Films with (010) faces: minimum direct gap and electron affinity

We calculated minimum direct gap and electron affinity for 16 films with (010) faces. All values come from PBEsol calculations carried out in GPAW.

| crystal | crystal structure | film | minimum direct gap (eV) | electron affinity (eV) |
|---|---|---|---|---|
| YTlBr4(010) | Cmmm | 10.5 Å | 3.0 | 3.59 |
| SiO2(010) | Pna2_1 | 7.1 Å | 3.7 | 4.34 |
| Li2TiO3(010) | Immm | 3.9 Å | 3.4 | 2.75 |
| Nb2Te3(010) | C2/m | 3.6 Å | 0.2 | 4.36 |
| Na2Ag3Cl5(010) | C2/m | 7.9 Å | 1.9 | 3.36 |
| VNiTe4(010) | P2_1/m | 3.6 Å | 0.2 | 4.86 |
| AlInAsP(010) | Pm | 6.1 Å | 0.5 | 4.92 |
| K3Na2Cl5(010) | Immm | 12.1 Å | 5.0 | 1.34 |
| KCSN(010) | Pbcm | 6.6 Å | 4.3 | 1.85 |
| Cd3Te2Se(010) | Imm2 | 6.7 Å | 1.5 | 3.91 |
| PbCO3(010) | Pnma | 10.3 Å | 3.4 | 3.40 |
| Ag2S(010) | Cmcm | 13.9 Å | 1.1 | 4.68 |
| RbHfAgTe3(010) | P2_1/m | 4.2 Å | 1.4 | 3.81 |
| SrCaH4(010) | – | 14 Å, H at the surface | 2.8 | 1.10 |
| Ge3Sn2Te3S2(010) | Cm | 8.3 Å | 0.7 | 3.97 |
| YScInN3(010) | Imm2 | 4.7 Å | 1.7 | 2.40 |

As a rule, though not without exceptions, the electron affinity is smaller for crystals whose minimum direct gap is larger. The comparison of SiO2(010) with YScInN3(010) runs against the tendency: the minimum direct gap of SiO2(010) is larger (3.7 eV against 1.7 eV), whereas its electron affinity is larger (4.34 eV against 2.40 eV). Separating the table into crystals that contain tellurium and those that do not gives mean minimum direct gaps of 0.8 eV for the 5 in the first group and 2.8 eV for the rest.